**Calculated Poisson's ratio, shear modulus and Debye temperature of crystals that contain magnesium**

We look at 9 crystals that contain magnesium. The table gives their Poisson's ratio, shear modulus and Debye temperature. The values were calculated in UPET with PET-MAD-S 1.6.

| crystal | Poisson's ratio | shear modulus (GPa) | elastic Debye temperature (K) |
|---|---|---|---|
| Mg4Cd5HgTe10 (C222) | 0.37 | 11 | 150.06 |
| Mg3Hg2Se5 (I-4m2) | 0.35 | 16 | 194.28 |
| Mg3CdTeSeS2 (Pmm2) | 0.34 | 18 | 252.49 |
| Mg6TeSeS4 (P3m1) | 0.33 | 19 | 305.64 |
| Mg2ZnCdTe4 (Cm) | 0.33 | 15 | 188.21 |
| MgIn2SnAs4 (Aem2) | 0.31 | 23 | 235.70 |
| Mg2Zn2HF7 (Cm) | 0.30 | 43 | 492.15 |
| MgBe4Se4S (Imm2) | 0.25 | 44 | 429.66 |
| CaLiMg2 (P4/mmm) | 0.23 | 15 | 354.36 |

MgBe4Se4S has the highest shear modulus in the table, 44 GPa. The lowest shear modulus belongs to Mg4Cd5HgTe10, with 11 GPa. There is a trend. A higher Debye temperature tends to go with a higher shear modulus. CaLiMg2 has a higher Debye temperature than MgIn2SnAs4 (354.36 K against 235.70 K). Yet its shear modulus is lower: 15 GPa against 23 GPa. Split the table in two. The 4 crystals that contain tellurium have a mean shear modulus of 16 GPa. The rest have 28 GPa.